Volume per atom and maximum zone-centre phonon frequency without LO shift computed for crystals that contain palladium

The following table gives calculated values of volume per atom and maximum zone-centre phonon frequency without LO shift for 11 crystals that contain palladium. All calculations used PBE and were run in SIESTA 5.4.2. PBE usually gives volumes slightly larger than measured, and therefore densities slightly too low.

| crystal | structure | volume per atom (Å³) | max. phonon at Γ, no LO shift (cm⁻¹) |
|---|---|---|---|
| La2Pd2Bi | P4/mbm | 26.06 | 148.1 |
| PdPt | P4/mmm | 15.38 | 200.3 |
| SrPd2 | cubic Laves | 20.69 | 210.1 |
| CuPdSnBi | Pmm2 | 21.77 | 211.7 |
| CuPd | CsCl type | 13.63 | 212.8 |
| FePd | P4/mmm | 13.90 | 214.6 |
| Cu2AgPd | P4/mmm | 14.24 | 230.9 |
| MnFePd2 | P4/mmm | 14.54 | 249.4 |
| NiPdSi | half-Heusler | 14.74 | 279.6 |
| LiPd2As | Heusler | 14.71 | 313.7 |
| NiPdSi2 | P4mm | 13.16 | 373.9 |

Reading down the volume per atom column, the largest value is that of La2Pd2Bi, 26.06 Å³, and the smallest value is that of NiPdSi2, 13.16 Å³. Crystals with a higher maximum zone-centre phonon frequency without LO shift tend to have a smaller volume per atom. The trend does not hold for every pair. NiPdSi has the higher maximum zone-centre phonon frequency without LO shift (279.6 cm⁻¹ against 212.8 cm⁻¹), yet its volume per atom is larger than that of CuPd (14.74 Å³ against 13.63 Å³). The tendency fails for LiPd2As and FePd too. Although the maximum zone-centre phonon frequency without LO shift of LiPd2As, 313.7 cm⁻¹, is higher than that of FePd, 214.6 cm⁻¹, the volume per atom of LiPd2As, 14.71 Å³, is larger than that of FePd, 13.90 Å³. CuPdSnBi and CuPd have nearly the same maximum zone-centre phonon frequency without LO shift, 211.7 cm⁻¹ and 212.8 cm⁻¹, but clearly different volumes per atom: 21.77 Å³ and 13.63 Å³.